## Computed distance to the site's neighbours and density of states near the Fermi level for selenium-doped crystals

Here are the distance to the site's neighbours and density of states near the Fermi level of 10 selenium-doped crystals. None of these values is taken from experiment: each comes from my own PBEsol calculation in the unnamed code.

\begin{tabular}{lrrrr}
\hline
crystal & crystal structure & defect & mean distance to neighbours (Å) & DOS within 0.4 eV of the Fermi level (states/eV per atom) \\
\hline
CaCuO2 & P4/mmm & Se-doped, cell of 32 atoms & 2.1818 & 0.22 \\
MgPt5P & P4/mmm & Se-doped, cell of 28 atoms & 2.4941 & 0.38 \\
MnB2 & P6/mmm & Se-doped, cell of 24 atoms & 1.9809 & 0.44 \\
Al5GaAs3N3 & P3m1 & Se-doped, cell of 48 atoms & 2.4644 & 0.11 \\
Ti6CN5 & C2/m & Se-doped, cell of 24 atoms & 2.3732 & 0.40 \\
In8As5N3 & I-4m2 & Se-doped, cell of 32 atoms & 2.6959 & 0.15 \\
CuTe & – & Se-doped, sheet, cell of 32 atoms & 2.4558 & 0.33 \\
BaN2 & C2/c & Se-doped, cell of 24 atoms & 1.8100 & 0.50 \\
Zr5Te4 & I4/m & Se-doped, cell of 27 atoms & 2.7958 & 0.65 \\
HfTi2CN2 & I4/mmm & Se-doped, cell of 30 atoms & 2.4608 & 0.32 \\
\hline
\end{tabular}

The density of states near the Fermi level ranges from 0.11 states/eV per atom for Se-doped Al5GaAs3N3 up to 0.65 states/eV per atom for Se-doped Zr5Te4. In this table I find no clear relation between the density of states near the Fermi level and the distance to the site's neighbours.